Results: formation energies for crystals that contain hafnium

I used Quantum ESPRESSO with PBEsol to calculate the formation energies of the 16 crystals that contain hafnium in this table. Unlike the other columns, the mean atomic mass follows directly from the formula.

\begin{tabular}{lrrr}
\hline
crystal & structure & formation energy (eV/atom) & mean atomic mass (u) \\
\hline
HfTi2NbO8 & Cmm2 & -3.109 & 41.3 \\
HfTi5N6 & P2/m & -1.942 & 41.8 \\
HfV5CN5 & P3m1 & -1.146 & 42.9 \\
Zr4HfO10 & I4/mmm & -3.522 & 46.9 \\
ZrHf2Ti2O10 & R3m & -3.289 & 46.9 \\
Zr2HfMoO8 & Pmm2 & -3.072 & 48.7 \\
Zr3HfTiN5 & Imm2 & -1.942 & 57.0 \\
ZrHf2TiN4 & Cm & -1.941 & 69.0 \\
HfW2Mo3N6 & P-3m1 & -0.696 & 76.5 \\
ZrHf3Pb4O12 & I4mm & -2.608 & 82.4 \\
Zr3HfSe8 & C2/m & -1.088 & 90.3 \\
ZrHfN & P-42\_1m & -1.400 & 94.6 \\
Hf2CN & Fd-3m & -1.548 & 95.7 \\
Hf2CN & Imma & -1.549 & 95.7 \\
Zr3Hf & P-6m2 & -0.001 & 113.0 \\
HfRe2 & P6\_3/mmc & -0.379 & 183.6 \\
\hline
\end{tabular}

Sorting by formation energy roughly sorts by mean atomic mass too, since higher formation energies tend to come with higher mean atomic masses. HfV5CN5 and ZrHf3Pb4O12 go against this. HfV5CN5 has the higher formation energy of the two, -1.146 eV/atom compared with -2.608 eV/atom, but its mean atomic mass, 42.9 u, is lower than the 82.4 u of ZrHf3Pb4O12. Taking only the 5 crystals that contain oxygen, I get a mean formation energy of -3.120 eV/atom, against -1.239 eV/atom for all other entries. Of all entries, Zr3Hf comes out with the highest formation energy (-0.001 eV/atom). The lowest formation energy is that of Zr4HfO10, at -3.522 eV/atom.